### Crystals that contain indium: calculated density of states near the Fermi level, maximum zone-centre phonon frequency without LO shift and transverse speed of sound

The table below lists 8 crystals that contain indium together with their density of states near the Fermi level, maximum zone-centre phonon frequency without LO shift and transverse speed of sound, all of which were calculated with PBEsol in VASP.

| crystal | structure | DOS within 0.2 eV of the Fermi level (states/eV per atom) | max. phonon at Γ, no LO shift (cm⁻¹) | transverse speed of sound (km/s) |
|---|---|---|---|---|
| InAg3 | Pmm2 | 0.3 | 168 | 1.545 |
| LuGaIn2 | P4/mmm | 0.4 | 155 | 1.854 |
| GaIn2Sb3 | P3m1 | 0.0 | 203 | 2.009 |
| GaInSb2 | R3m | 0.0 | 204 | 2.044 |
| La2InSi | Amm2 | 1.0 | 254 | 2.132 |
| Ga2InSb2As | I-4m2 | 0.4 | 229 | 2.208 |
| Cr2In | I4/mmm | 0.9 | 346 | 3.224 |
| V2In | I4/mmm | 0.7 | 297 | 3.431 |

Crystals with a higher transverse speed of sound tend to have a higher maximum zone-centre phonon frequency without LO shift as well, although this is a tendency rather than a strict rule. Compare LuGaIn2 with InAg3: LuGaIn2 has the higher transverse speed of sound, 1.854 km/s against 1.545 km/s, while its maximum zone-centre phonon frequency without LO shift of 155 cm⁻¹ is lower than the 168 cm⁻¹ of InAg3. Averaged over the 4 crystals that contain gallium, the maximum zone-centre phonon frequency without LO shift comes to 198 cm⁻¹. The remaining crystals give a mean of 266 cm⁻¹. Of all the crystals in the table, Cr2In has the highest maximum zone-centre phonon frequency without LO shift, at 346 cm⁻¹, whereas LuGaIn2 has the lowest maximum zone-centre phonon frequency without LO shift, at 155 cm⁻¹.